The 11 point defects in crystals that contain phosphorus below are listed with their density of states near the Fermi level, change in volume per atom and substitution energy, computed by r2SCAN in the unnamed code.

```
crystal      crystal structure                      defect  DOS within 0.4 eV of the Fermi level (states/eV per atom)  change in volume (%)  substitution energy (eV)
MgPt5P                  P4/mmm  Sb-doped, cell of 28 atoms                                                       0.40                 3.142                       1.6
AlP                  NiAs type   S-doped, cell of 48 atoms                                                       0.09                 0.098                      -1.3
SrHfP2                    R-3m  Ba-doped, cell of 28 atoms                                                       0.12                 1.306                       0.5
Ti2SbP                P6_3/mmc  Sn-doped, cell of 32 atoms                                                       0.51                 0.084                       0.8
TaNbMo4P6                   Cm   S-doped, cell of 24 atoms                                                       0.44                -0.039                       0.3
TaWMoP3                   P3m1  As-doped, cell of 24 atoms                                                       0.40                 0.920                       1.0
Sc2BiP                P6_3/mmc  Sn-doped, cell of 32 atoms                                                       0.48                -0.608                       0.5
TaNbAsP                   Imm2  Ge-doped, cell of 36 atoms                                                       0.23                 0.074                       1.1
Ga4In2Sb3P3               Pmm2  Zn-doped, cell of 24 atoms                                                       0.11                -1.059                       0.3
MoP                    WC type  Bi-doped, cell of 36 atoms                                                       0.38                 3.550                       6.1
MoP2                    Cmc2_1  Au-doped, cell of 36 atoms                                                       0.21                 1.659                       4.1
```

Within this set, the density of states near the Fermi level gives no useful indication of the substitution energy. The density of states near the Fermi level ranges from 0.09 states/eV per atom for S-doped AlP to 0.51 states/eV per atom for Sn-doped Ti2SbP. All defects are taken as neutral, and their energies are for atoms exchanged with the pure elements.